**Results for crystals that contain germanium: mean nearest-neighbour distance and density**

We calculate mean nearest-neighbour distance and density for 14 crystals that contain germanium with PBE, running VASP 6.6.1, and list the results below. The mean atomic mass follows from the formula of each crystal and is no output of the calculations.

```
crystal       structure  mean nearest-neighbour distance (Å)  density (g/cm³)  mean atomic mass (u)
Si3GeO8            Imm2                                1.788              4.7                 23.74
GeO2              Fd-3m                                1.731              2.7                 34.88
Si5Ge2SnC4         Pmm2                                2.067              4.3                 37.70
HfGe3O8            Immm                                1.929              6.9                 43.70
Hf2TiGeO8            P2                                1.945              6.6                 50.46
ZrHf2GeO8         P-42m                                1.971              8.2                 54.07
Co2NiSiGe         P-6m2                                2.358              7.4                 55.45
HfSi4Ge5          I-4m2                                2.448              4.7                 65.40
TaGeC2             P3m1                                2.034              8.7                 69.40
ZrMoGe2            R-3m                                2.619              7.4                 83.11
Ti3Pd2PtGe3        Amm2                                2.575              8.9                 85.49
Co2PdIrGe4           Pm                                2.420              9.9                 88.38
Ba5Ge3H          I4/mcm                                2.840              4.9                100.62
Ge4Bi3SbTe10         Pm                                2.871              6.3                128.62
```

The table shows the mean nearest-neighbour distance mostly following the mean atomic mass: higher mean atomic mass, larger mean nearest-neighbour distance. Not every pair follows the pattern. For Hf2TiGeO8 and Si5Ge2SnC4, the mean atomic masses are 50.46 u and 37.70 u, so Hf2TiGeO8 has the higher mean atomic mass, yet the mean nearest-neighbour distances are 1.945 Å and 2.067 Å, and the mean nearest-neighbour distance of Hf2TiGeO8 is the smaller one. Likewise, the comparison of TaGeC2 with Co2NiSiGe runs against the tendency. TaGeC2 has the higher mean atomic mass, 69.40 u compared with 55.45 u, but its mean nearest-neighbour distance of 2.034 Å is smaller than the 2.358 Å we compute for Co2NiSiGe. The mean nearest-neighbour distance spans from 1.731 Å for GeO2 to 2.871 Å for Ge4Bi3SbTe10. With PBE, volumes are usually a little larger than measured, so densities are a little too low. Some of these crystals exist only on paper, and calculations like these do not show which of them can be made.